The following table gives the outward shift of the neighbours, defect formation energy and density of states near the Fermi level for 9 point defects in crystals that contain oxygen. Every entry is the result of a PBEsol calculation performed with VASP 6.6.1.

```
crystal,crystal structure,defect,mean outward shift of neighbours (Å),defect formation energy (eV),DOS within 0.4 eV of the Fermi level (states/eV per atom)
TiWO4,P-42_1m,"Ti-on-W antisite, cell of 24 atoms",0.014,-3.661,0.4
Nb2CO,R-3m,"Nb vacancy, cell of 27 atoms",0.034,0.694,0.3
RhO2,P4_2/mnm,"Rh vacancy, cell of 23 atoms",0.074,2.297,0.7
IrWO6,P4/mmm,"O vacancy (next to 2 Ir), cell of 31 atoms",0.100,2.791,0.5
Zr2CO,R-3m,"C vacancy, cell of 27 atoms",0.057,2.843,0.4
Zr4Al2CO,P-3m1,"C vacancy, cell of 31 atoms",0.062,2.970,0.6
Sr2TiNbO6,P4/mmm,"Sr vacancy, cell of 29 atoms",0.079,3.532,0.1
IrRuO4,Cmmm,"O vacancy (next to 2 Ir and 1 Ru), −1.5% biaxial strain in the (100) plane, cell of 23 atoms",-0.120,3.536,0.5
Ba2LaTaCu2O8,P4/mmm,"Ba vacancy, cell of 27 atoms",0.049,7.617,0.4
```

The largest outward shift of the neighbours in the table belongs to the O vacancy in IrWO6 and the smallest to the O vacancy in IrRuO4. The density of states near the Fermi level gives little indication of the outward shift of the neighbours here. The two do not appear to be related in any clear way.